This entry gives the calculated density of states near the Fermi level and maximum atomic spin moment for 7 point defects in crystals that contain manganese, obtained with LDA in VASP.

```
crystal     crystal structure                                      defect  DOS within 0.4 eV of the Fermi level (states/eV per atom)  max. spin moment of an atom (μB)
MnTe                NiAs type                  As-doped, cell of 32 atoms                                                       1.24                               2.5
MnFe                CsCl type                                    12.5% Zn                                                       1.57                               1.6
MnFe5Se6                P-3m1                                      20% In                                                       0.94                               2.6
MnGaPt               P6_3/mmc                                      25% Ti                                                       0.63                               3.1
Mn2AlAg                P4/mmm                                    6.25% Cu                                                       0.85                               2.6
MnTe2                    Pa-3                  As-doped, cell of 24 atoms                                                       0.95                               1.6
TiMnPd2Sb2                R3m  Sb vacancy (site 2 of 2), cell of 23 atoms                                                       0.51                               3.9
```

As a rule, the density of states near the Fermi level is lower where the maximum atomic spin moment is larger, with some exceptions. Compared with As-doped MnTe2, As-doped MnTe has a larger maximum atomic spin moment (2.5 μB against 1.6 μB) and still a density of states near the Fermi level that is higher (1.24 states/eV per atom against 0.95 states/eV per atom). The density of states near the Fermi level ranges from 0.51 states/eV per atom for the Sb vacancy in TiMnPd2Sb2 to 1.57 states/eV per atom for MnFe with 12.5% Zn.